Density and elastic constant C11 of crystals of space group P3m1

The values in this table are calculated density and elastic constant C11 for 18 crystals of space group P3m1, obtained with MACE-MPA-0 as implemented in MACE 0.3.16.

```
crystal      density (g/cm³)  C11 (GPa)
Cd5HgTe6               5.735         51
In4Co3Au               9.369         56
Al4SbAsN2              4.119         68
MgZn2Te3               4.731         69
Al2Ga3InSb6            4.974         85
V2GeSnC2               5.761        156
Ta4GeSnC4             10.231        172
V3Co2NiSi3             5.590        201
MnWAsP                10.068        243
ZrNbSnO6               6.327        254
CoNi2Pt3Si3           10.583        255
CoNiCu3Pt             11.154        290
TaNbWP3               10.134        338
Co3PdPt2              13.625        358
TiVCrN3                6.046        371
Ta2V3CN4               9.854        459
TaVCN                 10.465        482
Ta4NbVC2N4            12.206        552
```

At 13.625 g/cm³, the density of Co3PdPt2 is the highest in the table. The lowest is that of Al4SbAsN2, at 4.119 g/cm³. Crystals with a higher density mostly have a higher elastic constant C11 as well. Ta4GeSnC4 and TiVCrN3 go against this tendency. The density of Ta4GeSnC4 is higher (10.231 g/cm³ against 6.046 g/cm³), yet its elastic constant C11 is lower: 172 GPa against 371 GPa.